### A table of maximum gap near the Fermi level and defect formation energy for point defects in crystals that contain molybdenum

We begin with a table of 9 point defects in crystals that contain molybdenum and their maximum gap near the Fermi level and defect formation energy. The values come from calculations with r2SCAN+D3(BJ), carried out in GPAW.

```json
[
  {"crystal": "WMoSe4", "crystal structure": "Pmmn", "defect": "W-on-Mo antisite, cell of 24 atoms", "max. gap near the Fermi level (eV)": 1.03, "defect formation energy (eV)": 0.40},
  {"crystal": "WMo3SeS7", "crystal structure": "Cm", "defect": "Se-on-S antisite (site 7 of 7), cell of 24 atoms", "max. gap near the Fermi level (eV)": 0.95, "defect formation energy (eV)": 0.54},
  {"crystal": "Mo4Te3S5", "crystal structure": "Cm", "defect": "Te-on-S antisite (site 5 of 5), cell of 24 atoms", "max. gap near the Fermi level (eV)": 0.81, "defect formation energy (eV)": 1.11},
  {"crystal": "Mo4TeSe4S3", "crystal structure": "Pm", "defect": "Te-on-Se antisite (site 1 of 4), cell of 24 atoms", "max. gap near the Fermi level (eV)": 0.69, "defect formation energy (eV)": 0.88},
  {"crystal": "Mo4TeSeS6", "crystal structure": "Cm", "defect": "Se-on-S antisite (site 4 of 6), cell of 24 atoms", "max. gap near the Fermi level (eV)": 0.65, "defect formation energy (eV)": 0.40},
  {"crystal": "W2MoTeS5", "crystal structure": "Cm", "defect": "S vacancy (site 2 of 5), cell of 26 atoms", "max. gap near the Fermi level (eV)": 0.48, "defect formation energy (eV)": 3.36},
  {"crystal": "Mo2TeSe3", "crystal structure": "P3m1", "defect": "Te vacancy, cell of 23 atoms", "max. gap near the Fermi level (eV)": 0.34, "defect formation energy (eV)": 2.33},
  {"crystal": "WMoTeSe3", "crystal structure": "P3m1", "defect": "Se vacancy (site 6 of 6), cell of 35 atoms", "max. gap near the Fermi level (eV)": 0.30, "defect formation energy (eV)": 3.37},
  {"crystal": "Mo4Te3SeS4", "crystal structure": "Cm", "defect": "Te-on-Mo antisite (next to 4 S and 2 Te), cell of 24 atoms", "max. gap near the Fermi level (eV)": 0.23, "defect formation energy (eV)": 5.13}
]
```

The defect formation energy and the maximum gap near the Fermi level tend to move in opposite directions: where the defect formation energy is higher, the maximum gap near the Fermi level is mostly smaller. The tendency is not without exceptions. Compare the Te-on-S antisite in Mo4Te3S5 with the Se-on-S antisite in Mo4TeSeS6: the defect formation energy of the Te-on-S antisite in Mo4Te3S5, 1.11 eV, is higher than the 0.40 eV of the Se-on-S antisite in Mo4TeSeS6, and yet the maximum gap near the Fermi level of the Te-on-S antisite in Mo4Te3S5, 0.81 eV, is larger than that of the Se-on-S antisite in Mo4TeSeS6, 0.65 eV.

Here we consider neutral defects only, and the energies assume that atoms are exchanged with the pure elements.